For 9 films with (010) faces, the table gives the density of states near the Fermi level and maximum atomic spin moment, as calculated with PBE in VASP 6.6.1. Structures: relaxed with PBEsol before these calculations.

| crystal | crystal structure | film | DOS within 0.2 eV of the Fermi level (states/eV per atom) | max. spin moment of an atom (μB) |
|---|---|---|---|---|
| Fe3Co5Ni5Ru2(010) | – | 9 Å, Ru at the surface | 1.35 | 2.617 |
| Fe3Te4Se2(010) | – | 9 Å, Se at the surface | 0.75 | 1.285 |
| FeCoNi(010) | – | 9 Å, Fe at the surface | 1.17 | 2.837 |
| Fe2Co(010) | – | 8 Å, Fe at the surface | 0.91 | 2.693 |
| NaMnH4(010) | Cmmm | 6.8 Å | 0.20 | 2.816 |
| Nb5Mn3Cr2(010) | – | 11 Å, Cr at the surface | 1.07 | 1.706 |
| Nb5Mn3Fe2(010) | – | 11 Å, Fe at the surface | 1.00 | 1.599 |
| TaCrO4(010) | Cmmm | 13.1 Å | 0.11 | 2.815 |
| NbMn(010) | – | 11 Å, Mn at the surface | 1.04 | 1.834 |

Sorting by maximum atomic spin moment gives no clear order in the density of states near the Fermi level. The maximum atomic spin moment is largest for FeCoNi(010) (2.837 μB) and smallest for Fe3Te4Se2(010) (1.285 μB). Of the crystals, 3 contain niobium. Their mean maximum atomic spin moment is 1.713 μB, against 2.510 μB for the others. FeCoNi(010) and NaMnH4(010): maximum atomic spin moment 2.837 μB and 2.816 μB, density of states near the Fermi level 1.17 states/eV per atom and 0.20 states/eV per atom. Almost equal in the one, clearly apart in the other.